Listed here are 16 crystals of space group I4_1/amd together with their density and mean nearest-neighbour distance. The values come from MACE-MPA-0 calculations run in MACE 0.3.16. Mean atomic masses are derived from the formulas and are not outputs of the calculations.

| crystal | density (g/cm³) | mean atomic mass (u) | mean nearest-neighbour distance (Å) |
|---|---|---|---|
| Sc2C | 3.276 | 34 | 2.2488 |
| NbBS4 | 3.615 | 39 | 2.0232 |
| MgMoO4 | 3.895 | 31 | 1.8398 |
| Fe2PO5 | 3.963 | 28 | 1.7497 |
| ScSbO4 | 4.760 | 38 | 1.9383 |
| NaCeO2 | 5.157 | 49 | 2.4055 |
| SrCu2O2 | 5.435 | 49 | 1.9776 |
| LiInO2 | 5.623 | 38 | 2.1972 |
| Cu4O3 | 5.807 | 43 | 1.8842 |
| LuPO4 | 6.401 | 45 | 1.6746 |
| In | 6.763 | 115 | 3.0840 |
| MnB | 6.984 | 33 | 1.9410 |
| HfSnO4 | 7.464 | 60 | 1.9847 |
| FeNi | 8.267 | 57 | 2.5181 |
| CoCu | 8.873 | 61 | 2.5171 |
| NiPt | 15.601 | 127 | 2.6420 |

As a rule, the mean nearest-neighbour distance is larger where the mean atomic mass is higher, though the trend is not strict. One exception is LuPO4. Its mean atomic mass of 45 u is higher than the 34 u of Sc2C, but its mean nearest-neighbour distance, 1.6746 Å, is smaller than that of Sc2C, 2.2488 Å. The largest mean nearest-neighbour distance in the table belongs to In, at 3.0840 Å, and the smallest to LuPO4, at 1.6746 Å.